**Density and mean nearest-neighbour distance of crystals of space group P4/mmm**

We consider 14 crystals of space group P4/mmm. Their density and mean nearest-neighbour distance were calculated at the PBE level with VASP and are listed in the table.

| crystal | density (g/cm³) | mean nearest-neighbour distance (Å) |
|---|---|---|
| Sr2SO | 3.965 | 2.858 |
| Ba3ZnP2O | 4.130 | 2.497 |
| Mg6CdFeO8 | 4.420 | 2.121 |
| Sc3GaN4 | 4.837 | 2.193 |
| Ti2AlCu | 5.075 | 2.743 |
| Sr2ZrTiO6 | 5.089 | 2.166 |
| Mg2CuAg | 5.334 | 2.783 |
| GaAlN2 | 5.680 | 2.088 |
| MgAlNi6C2 | 6.486 | 2.043 |
| KScHf2O6 | 6.624 | 2.184 |
| Zn5Ni4Ag | 8.602 | 2.544 |
| ZrHfPb2O6 | 8.932 | 2.252 |
| NbRu | 10.094 | 2.754 |
| FePtIr6 | 20.320 | 2.697 |

No systematic connection between the density and the mean nearest-neighbour distance is apparent in these results. A similar density does not imply a similar mean nearest-neighbour distance, as Ti2AlCu and Sr2ZrTiO6 show: 5.075 g/cm³ and 5.089 g/cm³ in density, but 2.743 Å and 2.166 Å in mean nearest-neighbour distance.